The table below lists mean nearest-neighbour distance, lattice parameter b and density of states near the Fermi level for 7 crystals of space group Cmmm that contain carbon, all calculated with PBEsol in ABINIT 10.8.3.

```
crystal  mean nearest-neighbour distance (Å)  b (Å)  DOS within 0.2 eV of the Fermi level (states/eV per atom)
Ta3NbC4                               2.2157  8.878                                                        0.3
V4C3O                                 2.0191  8.290                                                        0.5
Hf4C3O                                2.2685  9.157                                                        0.2
Ta3AlC4                               2.1874  8.820                                                        0.3
TiTa3C4                               2.1977  8.822                                                        0.3
Zr4C3O                                2.3004  9.271                                                        0.2
Ti4C3O                                2.1191  8.550                                                        0.3
```

Here the lattice parameter b and the mean nearest-neighbour distance give the same order of crystals from start to finish. Of all entries, Zr4C3O has the largest lattice parameter b, at 9.271 Å, and V4C3O the smallest, at 8.290 Å. Look at Ti4C3O 8.550 Å, Zr4C3O 9.271 Å, Hf4C3O 9.157 Å: a single element moves down its group, yet the lattice parameter b follows no steady trend.